The table lists lattice parameter b and mean nearest-neighbour distance for 8 crystals of space group Cmcm, calculated with LDA in ABINIT 10.8.3. Unlike the other columns, the mean atomic mass comes from the formula alone.

| crystal | mean atomic mass (u) | b (Å) | mean nearest-neighbour distance (Å) |
|---|---|---|---|
| CsSn | 126 | 13.882 | 3.33 |
| BaSn | 128 | 12.392 | 3.24 |
| CaSn | 79 | 11.277 | 3.02 |
| CaSi | 34 | 10.525 | 2.71 |
| ScSi | 37 | 9.731 | 2.56 |
| TiSi2 | 35 | 13.258 | 2.46 |
| Si | 28 | 10.623 | 2.32 |
| Al2O3 | 20 | 8.767 | 1.85 |

The lattice parameter b is largest for CsSn, at 13.882 Å, and smallest for Al2O3, at 8.767 Å. In most cases, the lattice parameter b increases as the mean atomic mass does. CaSn departs from this. Its mean atomic mass is higher than that of TiSi2 (79 u against 35 u), yet its lattice parameter b is smaller (11.277 Å against 13.258 Å). Separating the 3 crystals that contain tin gives a mean lattice parameter b of 12.517 Å for them and 10.581 Å for the rest.